Below are the substitution energy, change in volume per atom and distance to the site's neighbours of 13 gallium-doped crystals that contain silicon. These were computed, not measured. We used MACE-MPA-0 as run in MACE 0.3.16.

```
crystal,crystal structure,defect,substitution energy (eV),change in volume (%),mean distance to neighbours (Å)
MgSiN2,Pna2_1,"Ga-doped, cell of 32 atoms",3.1,1.69,1.928
SiGeO4,P2_12_12,"Ga-doped, cell of 24 atoms",0.5,0.96,1.968
SiC,P6_3mc,"Ga-doped, cell of 32 atoms",1.6,1.17,2.004
WSiC2,R3m,"Ga-doped, cell of 28 atoms",1.3,1.59,2.013
Ba5Si3,P4/ncc,"Ga-doped, cell of 32 atoms",0.1,0.61,2.421
Si3Sn,P-4m2,"Ga-doped, cell of 32 atoms",-0.2,-1.45,2.434
Si5Ge6Sn,Pm,"Ga-doped, cell of 24 atoms",0.0,0.77,2.455
CoNiSi2,Pmc2_1,"Ga-doped, cell of 32 atoms",0.8,0.86,2.478
Si3Ge5Sn2,R3m,"Ga-doped, cell of 30 atoms",-0.1,0.49,2.486
Ru4SiGe3,R3,"Ga-doped, cell of 32 atoms",0.5,0.26,2.533
Cr3Si,Pm-3n,"Ga-doped, cell of 32 atoms",1.2,0.80,2.539
CoIr2Si6,P-3m1,"Ga-doped, cell of 36 atoms",0.0,0.28,2.726
Mo3Si,Pm-3n,"Ga-doped, cell of 32 atoms",0.5,0.47,2.780
```

We saw a tendency in the table. Where the change in volume per atom was larger, the distance to the site's neighbours was mostly smaller. The tendency failed for Ga-doped Cr3Si and Ga-doped Si3Sn. Ga-doped Cr3Si had a larger change in volume per atom (0.80 % against -1.45 %). But its distance to the site's neighbours of 2.539 Å was larger than the 2.434 Å of Ga-doped Si3Sn. Another case went against the trend. We compared Ga-doped CoNiSi2 with Ga-doped Ba5Si3. The change in volume per atom was larger for Ga-doped CoNiSi2 (0.86 % against 0.61 %). The distance to the site's neighbours of Ga-doped CoNiSi2 was larger than that of Ga-doped Ba5Si3, though (2.478 Å against 2.421 Å). The distance to the site's neighbours ranged from 1.928 Å for Ga-doped MgSiN2 to 2.780 Å for Ga-doped Mo3Si. The defects carried no charge. Their energies assumed atoms were exchanged with the pure elements.